**Sheets that contain arsenic: mean nearest-neighbour distance, electron affinity and band gap**

The table below lists the mean nearest-neighbour distance, electron affinity and band gap of 11 sheets that contain arsenic. I calculated all values with rev-vdW-DF2 in VASP.

| crystal | form | mean nearest-neighbour distance (Å) | electron affinity (eV) | band gap (eV) |
|---|---|---|---|---|
| CoAs2PCl2 | single layer | 2.2281 | 4.977 | 0.2 |
| TiZnAs2S8 | single layer | 2.2250 | 5.727 | 0.4 |
| SnAsSe3 | 2 layers | 2.5049 | 4.903 | 0.4 |
| GeAs | 2 layers | 2.4761 | 4.284 | 0.7 |
| BAs | single layer | 1.9559 | 4.279 | 0.8 |
| Ti2Tl2AsPSe10 | single layer | 2.4391 | 4.920 | 0.9 |
| B2AsN | 2 layers | 1.5966 | 4.022 | 1.4 |
| AsN | 3 layers | 1.9106 | 3.657 | 1.5 |
| As2S3 | single layer | 2.2903 | 3.987 | 2.0 |
| SbAsO4 | 2 layers | 1.7732 | 3.474 | 3.2 |
| AsPO4 | 2 layers | 1.5942 | 4.890 | 4.0 |

A larger band gap tends to come with a smaller electron affinity here, although the pattern is not strict. Compare AsPO4 with B2AsN: with band gap values of 4.0 eV and 1.4 eV, the band gap of AsPO4 is larger. Its electron affinity, however, is larger, at 4.890 eV against 4.022 eV.